**Films with (111) faces: density of states near the Fermi level, work function and surface energy**

Here you will find 16 films with (111) faces, each with its density of states near the Fermi level, work function and surface energy as calculated in Quantum ESPRESSO at the PBEsol level.

```
crystal,crystal structure,film,DOS within 0.2 eV of the Fermi level (states/eV per atom),work function (eV),surface energy (J/m²)
Pd(111),fcc,4.5 Å,2.377,5.371,1.706
Nb(111),bcc,8.5 Å,1.292,3.839,2.657
Ir(111),fcc,6.6 Å,1.267,5.500,2.740
Ni3Si(111),Cu3Au type,4.0 Å,1.130,5.046,2.188
Ta(111),bcc,10.4 Å,1.086,3.957,2.987
W(111),Pm-3n,5.5 Å,1.055,4.420,3.844
ScIr3(111),Cu3Au type,6.7 Å,0.976,4.681,2.362
Ge(111),Pm-3m,9.2 Å,0.690,4.484,0.991
ScIn3(111),Cu3Au type,7.7 Å,0.674,4.080,0.785
MnBe3(111),Cu3Au type,5.6 Å,0.670,5.168,2.785
In(111),bcc,10.7 Å,0.522,3.846,0.482
NiAs2(111),fluorite,13.4 Å,0.461,4.836,0.745
Al3Cu(111),Cu3Au type,9.0 Å,0.376,4.096,0.887
NiSi2(111),fluorite,9.4 Å,0.319,4.531,1.205
Cu(111),fcc,22.6 Å,0.316,4.950,1.648
Au(111),bcc,5.6 Å,0.223,5.406,1.027
```

In this table, the surface energy and the work function show no clear relation. The largest work function belongs to Ir(111), and the smallest to Nb(111).